The table holds bulk modulus and longitudinal speed of sound for 10 crystals that contain hydrogen. The values come from MACE-MPA-0 calculations run in MACE 0.3.16.

```
crystal,bulk modulus (GPa),longitudinal speed of sound (km/s)
RbMgHBr2 (Pmmm),24.87,3.70
BaLiPdH3 (P6_3/mmc),44.30,3.70
Zn4AsPH2O10 (P1),55.25,4.72
TbH2 (fluorite),94.99,4.80
LaYH2O4 (P-1),96.68,5.65
TiInH2O4 (Pm),112.29,6.29
CdSiH2O4 (Pm),125.22,6.51
ZrVH4 (R-3m),143.46,6.36
ZrFeH2 (Cmmm),167.36,5.87
CoRuH3 (Cmcm),169.51,5.30
```

On the whole, sorting by longitudinal speed of sound also sorts by bulk modulus, with some departures. The tendency fails for TiInH2O4 and CoRuH3. Although TiInH2O4 has the higher longitudinal speed of sound (6.29 km/s against 5.30 km/s), its bulk modulus is lower (112.29 GPa against 169.51 GPa). Bulk modulus ranges from 24.87 GPa for RbMgHBr2 to 169.51 GPa for CoRuH3. Whether each of these crystals can be made is not shown by such calculations. Some of them exist only on paper.